**Computed maximum zone-centre phonon frequency without LO shift, density of states near the Fermi level and minimum optical phonon frequency for crystals that contain tantalum**

For 9 crystals that contain tantalum, the table lists the maximum zone-centre phonon frequency without LO shift, density of states near the Fermi level and minimum optical phonon frequency as computed with AM05. I ran all calculations in SIESTA.

```
crystal,structure,"max. phonon at Γ, no LO shift (cm⁻¹)",DOS within 0.2 eV of the Fermi level (states/eV per atom),min. optical phonon at Γ (cm⁻¹)
TaN,WC type,552.1,0.035,535.41
TaNiSi,half-Heusler,318.7,0.720,242.48
TaNbC2,P4/mmm,619.4,0.325,183.17
HfTaC2,P4/mmm,648.4,0.263,163.08
TaV2,cubic Laves,375.6,1.541,158.11
TaAlCo2,P4/mmm,357.5,0.727,144.26
TaMoC2,P4/mmm,615.2,0.444,142.63
Ta2C,CdI2 type,672.6,0.237,131.80
Ta2SbPS2,Cm,393.1,0.370,63.30
```

TaV2 shows the highest density of states near the Fermi level in the table, 1.541 states/eV per atom, while TaN shows the lowest, 0.035 states/eV per atom. Across the table, the maximum zone-centre phonon frequency without LO shift and the density of states near the Fermi level broadly move in opposite directions. An exception is found for TaNbC2 and TaN: the maximum zone-centre phonon frequency without LO shift of TaNbC2 is higher (619.4 cm⁻¹ against 552.1 cm⁻¹), yet its density of states near the Fermi level is higher (0.325 states/eV per atom against 0.035 states/eV per atom).